Summary of band gaps in crystals of space group R32 that contain oxygen

For 13 crystals of space group R32 that contain oxygen, band gaps were calculated with LDA in SIESTA and are tabulated below. The geometries come from an earlier PBEsol relaxation. The mean atomic mass is not a calculated result but follows from the formula.

\begin{tabular}{lrr}
\hline
crystal & mean atomic mass (u) & band gap (eV) \\
\hline
AlGaO3 & 28.94 & 3.981 \\
VMnO3 & 30.78 & 0.000 \\
KLiNb2O6 & 32.78 & 1.802 \\
SrZrAl2O6 & 32.88 & 3.502 \\
SrNbAl2O6 & 33.05 & 0.000 \\
MnZnO3 & 33.66 & 1.028 \\
VGaO3 & 33.73 & 0.000 \\
YScO3 & 36.37 & 4.297 \\
SrSc2HfO6 & 45.20 & 2.846 \\
SrHfFe2O6 & 47.38 & 0.000 \\
SrHfGa2O6 & 50.16 & 3.255 \\
NaSr6LiIr2O12 & 51.46 & 0.000 \\
ScBiO3 & 60.39 & 2.139 \\
\hline
\end{tabular}

Although SrZrAl2O6 and SrNbAl2O6 nearly match in mean atomic mass (32.88 u against 33.05 u), their band gaps are clearly apart, 3.502 eV against 0.000 eV. No clear link between the mean atomic mass and the band gap appears here. Averaged over the 3 crystals that contain scandium, the band gap is 3.094 eV. For the rest it is 1.357 eV. LDA usually gives band gaps smaller than measured. Calculations of this kind do not show whether all of these crystals can be made, and some exist only on paper.